Computed density and formation energy for crystals that contain niobium

We tabulate the density and formation energy for 6 crystals that contain niobium. Every entry was calculated. The method is PBE, and the program is CP2K.

| crystal | density (g/cm³) | formation energy (eV/atom) |
|---|---|---|
| NbW4 (C2/m) | 16.823 | -0.050 |
| NbW3 (R-3m) | 15.796 | 0.480 |
| Ta3Nb (Fm-3m) | 14.491 | 0.012 |
| Nb3Ga (Cu3Au type) | 8.271 | -0.129 |
| Na3TaNb2O9 (Amm2) | 5.090 | -2.573 |
| TaNbO5 (I4mm) | 4.420 | -2.652 |

The density mostly grows with the formation energy. A few crystals may break this pattern. NbW3 and NbW4 go against this tendency. NbW3 has the higher formation energy, 0.480 eV/atom against -0.050 eV/atom. Yet its density is lower, 15.796 g/cm³ against 16.823 g/cm³. Among the crystals here, 3 contain tantalum. For these, the formation energy averages -1.738 eV/atom. For all others it averages 0.100 eV/atom. The highest formation energy belongs to NbW3, with 0.480 eV/atom. The lowest belongs to TaNbO5, with -2.652 eV/atom.